### Computed minimum optical phonon frequency and density of crystals of space group Imm2

For 12 crystals of space group Imm2, the following table gives the minimum optical phonon frequency and density. These values come from calculations with PET-MAD-S 1.6, carried out in UPET 0.3.1. The mean atomic mass requires no calculation of the crystal at all, since it follows from the formula.

| crystal | min. optical phonon at Γ (cm⁻¹) | density (g/cm³) | mean atomic mass (u) |
|---|---|---|---|
| Ti2Al2CN | 190.79 | 3.99 | 29.29 |
| Ti2NbWO8 | 34.49 | 6.29 | 41.71 |
| Al2InAsP2 | 74.83 | 3.69 | 50.94 |
| YGaInN3 | -188.61 | 7.12 | 52.58 |
| Al2GaAs3 | 88.50 | 4.21 | 58.08 |
| SiGe5 | 80.90 | 4.83 | 65.21 |
| GaIn4P5 | 57.15 | 4.63 | 68.39 |
| Sc2GeTe2Se2 | -89.30 | 5.13 | 82.24 |
| TaNbWC3 | -38.88 | 12.50 | 82.29 |
| AlGaInSb3 | 46.99 | 5.14 | 96.13 |
| Ga3In2Sb5 | 41.55 | 5.57 | 104.76 |
| Zn3Pb2Te4Se | -31.93 | 5.94 | 119.99 |

On the whole, the minimum optical phonon frequency and the density move in opposite directions: where the minimum optical phonon frequency is higher, the density is mostly lower, with some exceptions. A counterexample is provided by Ti2NbWO8, whose minimum optical phonon frequency of 34.49 cm⁻¹ is higher than the -89.30 cm⁻¹ of Sc2GeTe2Se2, while its density (6.29 g/cm³) is nevertheless higher than the 5.13 g/cm³ of Sc2GeTe2Se2. Likewise, Al2GaAs3 has a higher minimum optical phonon frequency than Al2InAsP2, at 88.50 cm⁻¹ compared with 74.83 cm⁻¹, and yet the density of Al2GaAs3 (4.21 g/cm³) is higher than that of Al2InAsP2 (3.69 g/cm³). Among the crystals in the table, 4 contain aluminium. Their mean minimum optical phonon frequency is 100.28 cm⁻¹, whereas the mean for the others is -16.83 cm⁻¹.

Negative entries in this table of phonon frequencies stand for imaginary frequencies, and their presence shows that the structure is not stable in this form.